Below are 6 crystals with the rock-salt structure that contain oxygen. The volume per atom and band gap shown for them are r2SCAN-L results from VASP. The mean atomic mass needs no calculation of this kind. You can read it off the formula.

```
crystal  volume per atom (Å³)  band gap (eV)  mean atomic mass (u)
MgO                      9.22            5.4                 20.15
CaO                     13.76            3.9                 28.04
ZnO                      9.93            1.1                 40.69
CuO                      9.35            0.0                 39.77
TaO                     11.31            0.0                 98.47
CdO                     13.32            0.0                 64.20
```

The mean atomic mass and the band gap tend to go opposite ways. A higher mean atomic mass usually comes with a smaller band gap. There can be exceptions. ZnO and CuO break the pattern. The mean atomic mass of ZnO is higher: 40.69 u against 39.77 u. But its band gap is larger: 1.1 eV against 0.0 eV.